Elastic constant C33 and net spin moment per atom computed for a set of crystals of three elements

This table holds the elastic constant C33 and net spin moment per atom for 8 crystals of three elements. None of it is measured: the numbers were computed with PBEsol, using the unnamed code.

```json
[
  {"crystal": "Rb3Mo2Cl9 (P6_3/mmc)", "C33 (GPa)": 25, "net moment per atom (μB)": 0.286},
  {"crystal": "Na3CrBr6 (P-31c)", "C33 (GPa)": 25, "net moment per atom (μB)": 0.300},
  {"crystal": "MnNiF6 (R-3)", "C33 (GPa)": 111, "net moment per atom (μB)": 0.625},
  {"crystal": "BaReF6 (R-3m)", "C33 (GPa)": 112, "net moment per atom (μB)": 0.375},
  {"crystal": "V2AgSb3 (P-4m2)", "C33 (GPa)": 196, "net moment per atom (μB)": 0.328},
  {"crystal": "CoNiPd (P3m1)", "C33 (GPa)": 391, "net moment per atom (μB)": 0.926},
  {"crystal": "MoSnO4 (I4_1md)", "C33 (GPa)": 431, "net moment per atom (μB)": 0.313},
  {"crystal": "FeCo8Ni3 (P-31m)", "C33 (GPa)": 443, "net moment per atom (μB)": 1.447}
]
```

The elastic constant C33 and the net spin moment per atom mostly rise together here, with a few crystals out of step. An exception to watch for is MoSnO4. Its elastic constant C33 of 431 GPa is above the 111 GPa of MnNiF6, and still its net spin moment per atom (0.313 μB) is smaller than that of MnNiF6 (0.625 μB).